Defect formation energy and maximum shift of a host atom across lithium interstitials in crystals that contain oxygen

Below are the defect formation energy and maximum shift of a host atom of 8 lithium interstitials in crystals that contain oxygen, each calculated with MACE-MPA-0+D3(BJ) using MACE 0.3.16.

| crystal | crystal structure | defect | defect formation energy (eV) | max. shift of a host atom (Å) |
|---|---|---|---|---|
| MgZnO2 | R-3m | Li interstitial, −1.6% biaxial strain in the (0001) plane, cell of 29 atoms | 1.582 | 0.3 |
| Li2CuO2 | Immm | Li interstitial, cell of 26 atoms | −0.713 | 0.3 |
| SnSiO4 | P2 | Li interstitial, cell of 37 atoms | −3.278 | 0.3 |
| Si3GeO8 | Cmmm | Li interstitial, cell of 25 atoms | 0.660 | 0.2 |
| SnO2 | I4/m | Li interstitial, cell of 37 atoms | −2.615 | 0.1 |
| ZnO | P4_2/mnm | Li interstitial, +3% biaxial strain in the (001) plane, cell of 33 atoms | −0.869 | 0.3 |
| NaLiNb2O6 | R3 | Li interstitial, cell of 41 atoms | −1.965 | 0.4 |
| MgO | wurtzite | Li interstitial, cell of 49 atoms | −0.043 | 0.2 |

Of all entries, the Li interstitial in MgZnO2 shows the highest defect formation energy, 1.582 eV. At the other end is the Li interstitial in SnSiO4, with −3.278 eV. The maximum shift of a host atom does not follow the defect formation energy in any clear way here.

The defects are neutral, and their energies are for atoms exchanged with the pure elements.